Gathered in the table are 13 crystals of four elements, together with their volume per atom, effective electron mass and band gap as calculated with the unnamed code using r2SCAN. Only the mean atomic mass is independent of the calculations, being determined by the formula alone.

\begin{tabular}{lrrrr}
\hline
crystal & volume per atom (Å³) & electron mass (mₑ) & mean atomic mass (u) & band gap (eV) \\
\hline
AlGaInAs3 (C222\_1) & 24.593 & 0.07 & 72.72 & 1.06 \\
GaAg2BTe4 (I-4) & 27.454 & 0.10 & 100.83 & 1.12 \\
Al2CuAsSe2 (I-4m2) & 22.031 & 0.21 & 58.40 & 1.15 \\
Sc4AlGaAs6 (P3m1) & 26.456 & 0.15 & 60.51 & 1.25 \\
Y3AlInN5 (Imm2) & 13.181 & 0.36 & 47.86 & 1.35 \\
Cd2AgCCl (Imma) & 18.550 & 0.25 & 76.03 & 1.39 \\
GaIn3Cd2O8 (R-3m) & 13.248 & 0.20 & 54.79 & 1.61 \\
ZnAl4As4Se (R3m) & 22.863 & 0.34 & 55.20 & 1.84 \\
HfSi2GeO8 (I-4m2) & 10.064 & 0.41 & 36.27 & 2.24 \\
Ba2SrTi3O9 (Pmm2) & 12.621 & 0.66 & 43.32 & 2.25 \\
SrCaTi2O6 (P4/mmm) & 11.679 & 0.59 & 31.94 & 2.29 \\
Na2La2Sn3O10 (I4/mmm) & 14.017 & 0.31 & 49.41 & 2.56 \\
AlGaBN3 (P3m1) & 9.269 & 0.40 & 24.92 & 3.40 \\
\hline
\end{tabular}

At one end of the range of volumes per atom stands GaAg2BTe4 with 27.454 Å³, at the other AlGaBN3 with 9.269 Å³. Taken together, the entries show the volume per atom growing with the mean atomic mass in most cases, so that a higher mean atomic mass mostly goes with a larger volume per atom. One pair that goes against it is Cd2AgCCl and Sc4AlGaAs6. Although Cd2AgCCl has the higher mean atomic mass, 76.03 u compared with 60.51 u, its volume per atom of 18.550 Å³ is smaller than the 26.456 Å³ of Sc4AlGaAs6. A similar mean atomic mass does not guarantee a similar volume per atom: GaIn3Cd2O8 and ZnAl4As4Se, with 54.79 u and 55.20 u, have volumes per atom of 13.248 Å³ and 22.863 Å³.